Here we have calculated the distance to the site's neighbours, change in volume per atom and substitution energy for 11 silicon-doped crystals, using PBE as the method and VASP as the program, and collected the results in a table.

| crystal | crystal structure | defect | mean distance to neighbours (Å) | change in volume (%) | substitution energy (eV) |
|---|---|---|---|---|---|
| Sb | R-3m | Si-doped, cell of 32 atoms | 2.73 | −2.041 | 0.693 |
| Cr2Al | I4/mmm | Si-doped, cell of 27 atoms | 2.70 | −1.065 | −0.372 |
| In3SbAsN | P3m1 | Si-doped, cell of 24 atoms | 2.55 | −1.064 | 1.216 |
| GaIn2Te3 | P-3m1 | Si-doped, cell of 24 atoms | 2.94 | −0.865 | 0.932 |
| Ag3SbS3 | R3c | Si-doped, cell of 28 atoms | 2.17 | −0.675 | 0.332 |
| GaNi | CsCl type | Si-doped, cell of 32 atoms | 2.42 | −0.547 | −0.035 |
| GeC7 | P-43m | Si-doped, cell of 64 atoms | 1.77 | −0.505 | −2.235 |
| Al3Pt2 | P-3m1 | Si-doped, cell of 30 atoms | 2.54 | −0.392 | 0.943 |
| B6As | R-3m | Si-doped, cell of 28 atoms | 2.05 | 3.901 | 2.188 |
| TiHgN2 | P3m1 | Si-doped, cell of 36 atoms | 2.50 | 4.187 | 3.491 |
| AlBN2 | R3m | Si-doped, cell of 32 atoms | 2.04 | 5.813 | 5.601 |

As a rule of thumb for this table, a larger change in volume per atom mostly comes with a smaller distance to the site's neighbours, even if not every pair of crystals follows it. We should not expect the rule to hold for every pair. For Si-doped Al3Pt2 and Si-doped Ag3SbS3, the change in volume per atom values are −0.392 % and −0.675 %, so Si-doped Al3Pt2 has the larger one, but the distance to the site's neighbours values are 2.54 Å and 2.17 Å, and the distance to the site's neighbours of Si-doped Al3Pt2 is larger. If we sort the table by distance to the site's neighbours, Si-doped GaIn2Te3 comes out on top with 2.94 Å, and Si-doped GeC7 sits at the bottom with 1.77 Å. All defects here are neutral, and their energies refer to atoms exchanged with the pure elements.